# Calculated static permittivity, density and refractive index for crystals that contain sodium

Below are 18 crystals that contain sodium. For each, the table gives static permittivity, density and refractive index, calculated with PBEsol in the unnamed plane-wave code.

| crystal | static relative permittivity | density (g/cm³) | long-wavelength refractive index |
|---|---|---|---|
| NaLi2TaSe3S (Cm) | 4.04 | 3.0 | 1.74 |
| NaH2N (Fddd) | 5.51 | 1.4 | 1.62 |
| Na2SeO4 (Fddd) | 6.29 | 3.2 | 1.59 |
| Na2MoO4 (spinel) | 6.43 | 3.6 | 1.71 |
| Na3LiH8N4 (C2) | 6.51 | 1.4 | 1.61 |
| NaAlS2 (I-42d) | 7.81 | 2.1 | 2.04 |
| NaInS2 (I-42d) | 7.90 | 3.2 | 2.15 |
| Na2AlGaS4 (I-4) | 8.24 | 2.5 | 2.11 |
| K2Na3Cl5 (I4/mmm) | 8.58 | 2.1 | 1.57 |
| NaAgCl2 (Pmmm) | 9.09 | 4.0 | 1.94 |
| NaTaO2 (P6_3/mmc) | 10.49 | 9.1 | 2.72 |
| NaTaO3 (R-3) | 12.36 | 6.5 | 1.93 |
| Na2LiSc3N3Cl3 (Cm) | 12.51 | 3.0 | 2.21 |
| NaYS2 (R-3m) | 13.24 | 3.3 | 2.32 |
| Na3Y3Se5S (Cm) | 14.03 | 4.3 | 2.46 |
| ThNaCuS3 (Cmcm) | 14.74 | 5.2 | 2.53 |
| KNaAl2Te4 (I422) | 15.60 | 4.4 | 2.70 |
| NaLi3Nb4O12 (C2) | 18.72 | 4.2 | 2.04 |

There is a tendency here. Crystals with a higher static permittivity mostly show a higher refractive index too. Take NaLi3Nb4O12 and NaTaO2. NaLi3Nb4O12 has the higher static permittivity, 18.72 against 10.49. But its refractive index is lower, 2.04 against 2.72.

Look also at K2Na3Cl5 and NaLi2TaSe3S. With 8.58, K2Na3Cl5 has the higher static permittivity of the two, while NaLi2TaSe3S has 4.04. In refractive index, though, K2Na3Cl5 comes out lower, with 1.57 against 1.74 for NaLi2TaSe3S. The highest refractive index belongs to NaTaO2 (2.72). The lowest refractive index belongs to K2Na3Cl5 (1.57).